For 12 crystals that contain silicon, the mean nearest-neighbour distance and density were calculated with MACE-MPA-0 using MACE 0.3.16, and the results are given below. The column for mean atomic mass follows from the formula of each crystal and does not depend on the calculations.

```
crystal                mean atomic mass (u)  mean nearest-neighbour distance (Å)  density (g/cm³)
Si3GeO8 (P1)                          23.74                                1.641              2.2
Ga2CuSiN4 (P-6m2)                     35.89                                1.892              5.7
TiCd2SiO6 (Fm-3m)                     39.68                                1.978              6.3
SiGe3Sn4O16 (Immm)                    40.70                                1.915              6.2
CoSi (P6/mmm)                         43.51                                2.349              5.7
HfSiO4 (Pmma)                         45.10                                1.733              3.2
SiSeS (I2_12_12_1)                    46.37                                2.210              3.0
ZrHfCo4Si3Ge (Amm2)                   66.23                                2.367              8.0
NiRu2SiGe2 (P3m1)                     72.36                                2.501              9.1
NiPd2PtSi4 (P-1)                      72.37                                2.389              8.4
NbRuSi (half-Heusler)                 74.02                                2.585              6.9
CoIrSi2 (P2_1)                        76.83                                2.356             10.5
```

The largest mean nearest-neighbour distance belongs to NbRuSi, at 2.585 Å, while Si3GeO8 has the smallest, at 1.641 Å. Crystals with a larger mean nearest-neighbour distance mostly have a higher mean atomic mass as well. TiCd2SiO6 and HfSiO4 break the pattern. The mean nearest-neighbour distance is 1.978 Å for TiCd2SiO6 and 1.733 Å for HfSiO4, yet the mean atomic mass of TiCd2SiO6, 39.68 u, is lower than the 45.10 u of HfSiO4. Although CoSi and CoIrSi2 are close in mean nearest-neighbour distance (2.349 Å against 2.356 Å), their mean atomic masses are clearly apart: 43.51 u for CoSi and 76.83 u for CoIrSi2.